Below are 13 crystals of space group I-42m. Their band gap and volume per atom were calculated with PBE. The program was VASP. Unlike the other values, the mean atomic mass is fixed by the formula.

| crystal | mean atomic mass (u) | band gap (eV) | volume per atom (Å³) |
|---|---|---|---|
| Cd3HgTe4 | 131.0 | 0.2 | 36.4 |
| Zr2NbTe4 | 112.3 | 0.0 | 36.9 |
| AlIn3Sb4 | 107.3 | 0.0 | 34.7 |
| Cd3HgSe4 | 106.7 | 0.1 | 30.2 |
| Cd3HgS4 | 83.3 | 0.6 | 26.1 |
| PbO2 | 79.7 | 0.0 | 16.4 |
| Al3GaSb4 | 79.7 | 0.7 | 30.2 |
| Zr2PdSi4Ge | 59.2 | 0.0 | 16.4 |
| Ga3InP4 | 56.0 | 1.1 | 22.1 |
| Al4BSbP2 | 37.8 | 0.0 | 20.9 |
| AlB3P4 | 22.9 | 0.9 | 13.8 |
| BP | 20.9 | 1.3 | 15.7 |
| AlN | 20.5 | 0.0 | 10.3 |

Sort the crystals by mean atomic mass. The band gap then follows no clear trend. The mean band gap is 0.8 eV for the 4 crystals that contain phosphorus. It is 0.2 eV for the others. PBE usually gives band gaps that are smaller than measured values.